### Calculated minimum direct gap, effective electron mass and effective hole mass for crystals of four elements

For 13 crystals of four elements, the minimum direct gap, effective electron mass and effective hole mass were calculated with PBEsol+U using SIESTA, and the results are given below. Before these calculations, the structures were relaxed with a different method, PBEsol.

<table>
<tr><th>crystal</th><th>minimum direct gap (eV)</th><th>electron mass (mₑ)</th><th>hole mass (mₑ)</th></tr>
<tr><td>LuYAl2O6 (I-42m)</td><td>3.735</td><td>0.68</td><td>1.022</td></tr>
<tr><td>HfTiPb2O6 (Imm2)</td><td>2.739</td><td>0.30</td><td>0.495</td></tr>
<tr><td>TiSnPb2O6 (P4mm)</td><td>2.210</td><td>0.40</td><td>0.664</td></tr>
<tr><td>TiSnPb2O6 (R3m)</td><td>2.571</td><td>0.38</td><td>0.759</td></tr>
<tr><td>Sr2ZrPbO6 (Amm2)</td><td>1.177</td><td>0.26</td><td>1.276</td></tr>
<tr><td>Hf2TiSiO8 (I-4m2)</td><td>3.974</td><td>1.81</td><td>4.180</td></tr>
<tr><td>Y2TiSnO6 (R32)</td><td>1.025</td><td>4.29</td><td>2.264</td></tr>
<tr><td>HfTiPb2O6 (I4mm)</td><td>2.613</td><td>0.29</td><td>0.497</td></tr>
<tr><td>TiSnPb2O6 (P4/mmm)</td><td>2.110</td><td>0.30</td><td>0.472</td></tr>
<tr><td>Cd2SeSO8 (Amm2)</td><td>2.340</td><td>0.39</td><td>1.579</td></tr>
<tr><td>Hf2SiGeO8 (I-4m2)</td><td>4.767</td><td>0.56</td><td>2.507</td></tr>
<tr><td>Mg2SeSO8 (Amm2)</td><td>3.458</td><td>0.65</td><td>2.181</td></tr>
<tr><td>Y2TiPbO6 (R32)</td><td>1.696</td><td>2.38</td><td>3.759</td></tr>
</table>

The effective electron mass of Y2TiSnO6, 4.29 mₑ, is the largest value in the table, and that of Sr2ZrPbO6, 0.26 mₑ, is the smallest. As a tendency, the effective electron mass increases with the effective hole mass, so crystals with a larger effective hole mass mostly show a larger effective electron mass. The tendency does not hold for Sr2ZrPbO6 and TiSnPb2O6 (P4mm). Although the effective hole mass of Sr2ZrPbO6 is larger (1.276 mₑ against 0.664 mₑ), its effective electron mass is smaller (0.26 mₑ against 0.40 mₑ). Likewise, Hf2TiSiO8 has a larger effective hole mass than Y2TiSnO6 (4.180 mₑ and 2.264 mₑ), while its effective electron mass is smaller, with 1.81 mₑ compared with 4.29 mₑ. Grouping the crystals shows that the 3 which contain yttrium reach a mean effective electron mass of 2.45 mₑ, against 0.53 mₑ for the others.